Below are the calculated volume per atom and band gap of 12 crystals of three elements. All values come from PBE+SOC calculations in the unnamed plane-wave code.

| crystal | structure | volume per atom (Å³) | band gap (eV) |
|---|---|---|---|
| Si2GeO6 | C2 | 13.6 | 4.6 |
| LaAgO2 | R-3m | 19.7 | 2.8 |
| Ca2SeS | P-6m2 | 30.3 | 2.6 |
| NaLiTe | P4/nmm | 25.3 | 2.0 |
| Zn2SeS | P3m1 | 21.8 | 1.3 |
| NaCuCl2 | P3m1 | 24.3 | 0.9 |
| TiPdSi | half-Heusler | 16.9 | 0.7 |
| CaY6Ag | P-6m2 | 31.0 | 0.0 |
| NaAuCl2 | P3m1 | 28.1 | 0.0 |
| GePb3C2 | P3m1 | 23.5 | 0.0 |
| HfTi2N3 | P-3m1 | 10.4 | 0.0 |
| TaMo2N3 | P6_3/mmc | 10.4 | 0.0 |

For these crystals, the volume per atom and the band gap appear unrelated.